**Crystals that contain scandium, calculated elastic constant C33, elastic constant C12 and shear modulus**

Below are elastic constant C33, elastic constant C12 and shear modulus of 18 crystals that contain scandium. All values were calculated with PET-OMAD-S in UPET 0.3.1.

```
crystal     structure  C33 (GPa)  C12 (GPa)  shear modulus (GPa)
ScCdPS            R3m         99       55.0                   10
LaSc2S4I       P4/mmm         64       53.9                   13
ScInS2       P6_3/mmc        111       28.5                   31
ScInN2          I-42d        170      116.1                   43
ScTi6V          P-6m2        192       72.9                   47
ScAlP2           R-3m        171       63.6                   51
Sc3C2I          P-3m1        173       45.3                   74
Sc5AlN6          P31m        292      167.8                   74
ScAl2GaN4        P3m1        290      121.6                   76
YSc2Ga2N5         R3m        377      135.2                   79
ScAl2Ga3N6       P3m1        328      121.7                   86
ScAlO3            R3c        240      173.3                  100
YSc3In3N7         R3m        338      110.0                  106
ScInN2       I4_1/amd        312      104.8                  109
Y6ScAlN8         R-3m        327      112.6                  109
ScAl2InN4        R-3m        465      143.5                  141
ScAlGaN3         P3m1        490      130.7                  141
ScTiCN            R3m        433      104.5                  165
```

Shear modulus tends to be higher where elastic constant C33 is higher. YSc2Ga2N5 and ScInN2 (I4_1/amd) go against this: YSc2Ga2N5 has the higher elastic constant C33 (377 GPa against 312 GPa) but the lower shear modulus (79 GPa against 109 GPa).